### Mean nearest-neighbour distance and formation energy of crystals that contain antimony, calculated values

I computed the mean nearest-neighbour distance and formation energy for 9 crystals that contain antimony with PBEsol, using VASP, and collect the results in the following table.

```
crystal	structure	mean nearest-neighbour distance (Å)	formation energy (eV/atom)
AlGa6Sb4N3	R3m	2.2242	0.1428
Ga3Sb3As4P2	Cm	2.4850	-0.0607
CoSnSb2	R3m	2.5227	0.2554
GaIn5Sb3As3	Pm	2.6478	-0.1140
In6SbAs5	P31m	2.6510	-0.1613
MgCuSb	P6_3/mmc	2.7034	-0.1177
GaIn3Sb3As	Pmm2	2.7074	-0.0862
Cd2SbBr	P3m1	2.7712	-0.2455
Th2SbPTe2	P-4m2	3.1054	-1.0904
```

Crystals with a higher formation energy mostly have a smaller mean nearest-neighbour distance. One counterexample is GaIn3Sb3As compared with In6SbAs5. Its formation energy is higher (−0.0862 eV/atom versus −0.1613 eV/atom), while its mean nearest-neighbour distance is larger (2.7074 Å versus 2.6510 Å).